Calculated shear modulus, density and elastic constant C12 are given for 12 crystals that contain nickel. The calculations used PET-OMat-S and were run in UPET.

```
crystal	shear modulus (GPa)	density (g/cm³)	C12 (GPa)
In2NiAg (Heusler)	15.6	9.090	63.4
CoNi7 (Fm-3m)	95.3	9.052	155.8
Al4Co4NiRu (P4/mmm)	94.4	7.010	139.8
NiCu6Pt (P-6m2)	50.7	10.760	140.0
Hf3Ni4 (R-3)	42.6	12.056	134.8
MnFeCo3Ni3 (P-4m2)	81.5	8.669	127.1
NiIr (P-3m1)	108.2	16.042	181.6
MgCdNi4O8 (I-4m2)	50.0	5.433	50.8
Ni2Cu2Ir (I4/mmm)	69.8	12.004	147.9
Ni3Ru2Si10 (I4/mmm)	36.0	5.178	126.1
Ti4Co4NiRu (P4/mmm)	76.0	7.512	157.0
Ni2Ir3Si10 (I4/mmm)	37.9	7.349	112.2
```

In general, the elastic constant C12 is higher where the shear modulus is higher. The relation is a tendency, not a rule. The tendency does not hold for MnFeCo3Ni3 compared with NiCu6Pt. With a higher shear modulus (81.5 GPa, against 50.7 GPa for NiCu6Pt), MnFeCo3Ni3 has a lower elastic constant C12, 127.1 GPa against 140.0 GPa. A similar shear modulus does not imply a similar elastic constant C12: NiCu6Pt and MgCdNi4O8 have shear moduli of 50.7 GPa and 50.0 GPa, but elastic constants C12 of 140.0 GPa and 50.8 GPa. For the 4 crystals in the table that contain cobalt, the shear modulus averages 86.8 GPa. The remaining crystals average 51.4 GPa.